The table lists the lattice parameter c and volume per atom of 14 crystals of space group P6_3/mcm that contain lead, calculated with PBE in VASP. Unlike the other columns, the mean atomic mass is determined by the formula alone and was not calculated.

| crystal | mean atomic mass (u) | c (Å) | volume per atom (Å³) |
|---|---|---|---|
| La5Pb3 | 165 | 7.084 | 35.51 |
| La5MnPb3 | 152 | 7.017 | 32.44 |
| La5AgPb3 | 158 | 6.966 | 32.74 |
| La5FePb3 | 152 | 6.889 | 31.84 |
| La3Dy2CoPb3 | 158 | 6.842 | 29.96 |
| Tb5NiPb3 | 164 | 6.721 | 27.46 |
| Dy5NiPb3 | 166 | 6.684 | 27.08 |
| Ho5NiPb3 | 167 | 6.651 | 26.70 |
| Ho5CoPb3 | 167 | 6.623 | 26.74 |
| Er5NiPb3 | 169 | 6.615 | 26.39 |
| Tm5NiPb3 | 169 | 6.583 | 26.04 |
| Lu5NiPb3 | 173 | 6.532 | 25.47 |
| Zr5CuPb3 | 127 | 5.956 | 22.11 |
| Zr5NiPb3 | 126 | 5.931 | 21.99 |

Among these crystals, La5Pb3 has the largest lattice parameter c (7.084 Å) and Zr5NiPb3 the smallest lattice parameter c (5.931 Å). A larger lattice parameter c is, for most entries, accompanied by a larger volume per atom. La5MnPb3 and La5AgPb3 run counter to this tendency. With 7.017 Å, La5MnPb3 has a larger lattice parameter c than La5AgPb3 with 6.966 Å, but a smaller volume per atom: 32.44 Å³ compared with 32.74 Å³.